### Calculated volume per atom, density and formation energy of crystals of space group Immm

For 11 crystals of space group Immm, we calculated the volume per atom, density and formation energy with rev-vdW-DF2 as implemented in CP2K. The calculations do not provide the mean atomic mass. It is obtained from the formula of each crystal.

| crystal | volume per atom (Å³) | density (g/cm³) | mean atomic mass (u) | formation energy (eV/atom) |
|---|---|---|---|---|
| TaPd2 | 15.7 | 13.90 | 131.26 | −0.48 |
| Zn3Se2S | 18.4 | 5.80 | 64.36 | −0.50 |
| Cd3Se2S | 22.5 | 6.48 | 87.87 | −0.56 |
| VPt2 | 14.5 | 16.79 | 147.03 | −0.57 |
| YGa2N3 | 11.6 | 6.46 | 45.06 | −0.68 |
| Hf2TaC3 | 11.9 | 13.38 | 95.66 | −1.05 |
| ZrHf4C5 | 12.5 | 11.46 | 86.52 | −1.12 |
| YAl2N3 | 10.8 | 4.74 | 30.82 | −1.37 |
| ZrTi2N3 | 10.5 | 6.05 | 38.16 | −1.94 |
| ZrHf4N5 | 11.6 | 12.50 | 87.52 | −2.06 |
| YSc2N3 | 12.5 | 4.89 | 36.81 | −2.07 |

The volume per atom is largest for Cd3Se2S and smallest for ZrTi2N3. Crystals with a higher formation energy tend to have a larger volume per atom as well.

The tendency does not hold for YGa2N3 and YSc2N3. Although YGa2N3 has a higher formation energy, −0.68 eV/atom compared with −2.07 eV/atom, its volume per atom of 11.6 Å³ is smaller than the 12.5 Å³ of YSc2N3. A similar formation energy does not guarantee a similar volume per atom. Cd3Se2S and VPt2 have a formation energy of −0.56 eV/atom and −0.57 eV/atom but a volume per atom of 22.5 Å³ and 14.5 Å³. Averaged over the 5 crystals that contain nitrogen, the volume per atom is 11.4 Å³, against 15.9 Å³ for the rest.